The table below lists the volume per atom and band gap of 16 crystals of space group R-3m, as calculated with optB88-vdW in CP2K. The mean atomic mass listed here is derived from the formula, not computed by the workflow.

```
crystal  volume per atom (Å³)  mean atomic mass (u)  band gap (eV)
ZrHfO4                  10.89                    56          3.457
RbScO2                  14.78                    41          3.240
YCuO2                   15.59                    46          2.618
CuScO2                  12.96                    35          2.120
NaInO2                  12.92                    42          1.865
Sr2PCl                  30.06                    60          1.475
YTlSe2                  29.33                   113          1.292
Pb2TeSe                 33.71                   155          0.608
HfGeN2                  13.00                    70          0.549
ZrRuN2                  10.74                    55          0.403
Sc6InN7                 11.68                    34          0.332
Sc3AlN4                 10.68                    27          0.299
NbGaS4                  19.66                    48          0.000
TaS2                    19.65                    82          0.000
HgPbTe2                 33.09                   166          0.000
In2Te3                  32.51                   122          0.000
```

The largest volume per atom in this set belongs to Pb2TeSe (33.71 Å³), and the smallest volume per atom belongs to Sc3AlN4 (10.68 Å³). The two properties tend to move together: where the volume per atom is larger, the mean atomic mass is usually higher too. The comparison between RbScO2 and ZrHfO4 departs from this pattern, since RbScO2 has the larger volume per atom, 14.78 Å³ against 10.89 Å³, while its mean atomic mass is lower, 41 u against 56 u. A mean volume per atom of 33.10 Å³ is found for the 3 crystals that contain tellurium, and one of 16.30 Å³ for the remaining crystals.